Table of minimum direct gap and effective hole mass for sheets that contain selenium

The table below lists minimum direct gap and effective hole mass for 7 sheets that contain selenium. All values were calculated at the r2SCAN+D4 level with VASP. The calculations were performed on structures previously relaxed with PBE+D3(BJ).

```
crystal             form  minimum direct gap (eV)  hole mass (mₑ)
InSbSe3         2 layers                      0.9           0.485
Sb4Te3Se3   single layer                      1.0           0.470
GaIn3Se4        2 layers                      1.5           2.400
Ga2In4Se5S      2 layers                      1.6           2.243
GaSe            3 layers                      1.8           1.798
In6TeSe4S   single layer                      2.0           0.316
Al2SeS      single layer                      3.1           2.352
```

Of the crystals listed, GaIn3Se4 has the largest effective hole mass, at 2.400 mₑ, and In6TeSe4S the smallest, at 0.316 mₑ. Sorting the crystals by minimum direct gap gives no systematic ordering of the effective hole mass.